The table below lists the lattice parameter b, lattice parameter c, volume per atom and net spin moment per atom of 7 crystals of space group Cmce that contain phosphorus, all of which were calculated with PBE+U in VASP.

```
crystal     b (Å)  c (Å)  volume per atom (Å³)  net moment per atom (μB)
Ba4GdAs2P2  8.441   8.48                 32.03                       0.8
SrEu2AlP3   6.420  12.35                 26.36                       2.0
SrGd2AlP3   6.038  11.93                 23.74                       2.1
Eu3AlP3     6.404  12.31                 26.09                       3.0
Eu3GaP3     6.363  12.33                 26.13                       3.0
Gd3AlP3     5.945  11.94                 22.27                       3.1
Eu5Bi2P2    8.341   8.40                 32.03                       3.9
```

- The two ends of the range of lattice parameter b are Ba4GdAs2P2, with the largest lattice parameter b of 8.441 Å, and Gd3AlP3, with the smallest lattice parameter b of 5.945 Å.
- The volume per atom and the lattice parameter b appear to be linked, since a larger volume per atom generally comes with a larger lattice parameter b in this set.
- Eu3GaP3 does not follow this trend, however: its volume per atom is larger than that of Eu3AlP3 (26.13 Å³ against 26.09 Å³), yet its lattice parameter b, 6.363 Å, is smaller than the 6.404 Å of Eu3AlP3.
- A mean lattice parameter b of 6.202 Å is found for the 4 crystals that contain aluminium, against 7.715 Å for all the others.